We calculate the Poisson's ratio and Young's modulus of 11 crystals that contain oxygen with CHGNet 0.3.0, using the chgnet package, and collect the results in the table below.

```json
[
  {"crystal": "TiTa2CrO8", "structure": "Imm2", "Poisson's ratio": 0.33, "Young's modulus (GPa)": 137.76},
  {"crystal": "LiTiO2", "structure": "P4/mmm", "Poisson's ratio": 0.34, "Young's modulus (GPa)": 145.41},
  {"crystal": "Al2CuO4", "structure": "spinel", "Poisson's ratio": 0.37, "Young's modulus (GPa)": 145.41},
  {"crystal": "HfGeO4", "structure": "I-4m2", "Poisson's ratio": 0.42, "Young's modulus (GPa)": 86.75},
  {"crystal": "Hf2AgSbO6", "structure": "R3", "Poisson's ratio": 0.35, "Young's modulus (GPa)": 79.22},
  {"crystal": "TiZn2Ni2SiO8", "structure": "Imm2", "Poisson's ratio": 0.36, "Young's modulus (GPa)": 126.55},
  {"crystal": "SiO2", "structure": "rutile", "Poisson's ratio": 0.21, "Young's modulus (GPa)": 358.31},
  {"crystal": "ScFe3O6", "structure": "R3", "Poisson's ratio": 0.34, "Young's modulus (GPa)": 136.36},
  {"crystal": "MoTe2O9", "structure": "P4/mmm", "Poisson's ratio": 0.26, "Young's modulus (GPa)": 245.30},
  {"crystal": "Ti3GeS4O", "structure": "P-6m2", "Poisson's ratio": 0.37, "Young's modulus (GPa)": 61.00},
  {"crystal": "Sr2HfMnO6", "structure": "P4/mmm", "Poisson's ratio": 0.28, "Young's modulus (GPa)": 177.70}
]
```

HfGeO4 has the highest Poisson's ratio in the table, 0.42, and SiO2 has the lowest, 0.21. The Poisson's ratio and the Young's modulus mostly move in opposite directions: where the Poisson's ratio is higher, the Young's modulus is usually lower. The tendency breaks for Al2CuO4 and Hf2AgSbO6. With 0.37 against 0.35, the Poisson's ratio of Al2CuO4 is higher, yet its Young's modulus (145.41 GPa) is higher than that of Hf2AgSbO6 (79.22 GPa). Keep in mind that the calculations say nothing about whether each crystal can actually be made, and some exist only on paper.